**Results for films that contain indium: electron affinity, minimum direct gap and ionisation energy**

Calculations were carried out with VASP at the r2SCAN+rVV10 level for 6 films that contain indium. The electron affinity, minimum direct gap and ionisation energy obtained are listed below. The geometries used were obtained from a preceding relaxation with LDA.

```
crystal,crystal structure,film,electron affinity (eV),minimum direct gap (eV),ionisation energy (eV)
InTlSe2(101),I4/mcm,7.6 Å,3.5,1.76,5.0
InBP2(11-20),R3m,3.6 Å,4.1,1.47,5.6
InSb(110),–,"9 Å, Sb at the surface",3.8,1.19,4.8
InAs(110),zinc blende,10.7 Å,4.1,1.03,5.1
In2SbAs(110),–,"9 Å, As at the surface",4.0,0.93,4.9
In2SbP(110),–,"9 Å, P at the surface",4.3,0.79,5.1
```

A tendency is observed for the ionisation energy to be higher where the electron affinity is larger. Not every pair fits. For In2SbP(110) the electron affinity is 4.3 eV and the ionisation energy is 5.1 eV. For InBP2(11-20) they are 4.1 eV and 5.6 eV. The ionisation energy of In2SbP(110) is lower, although its electron affinity is larger.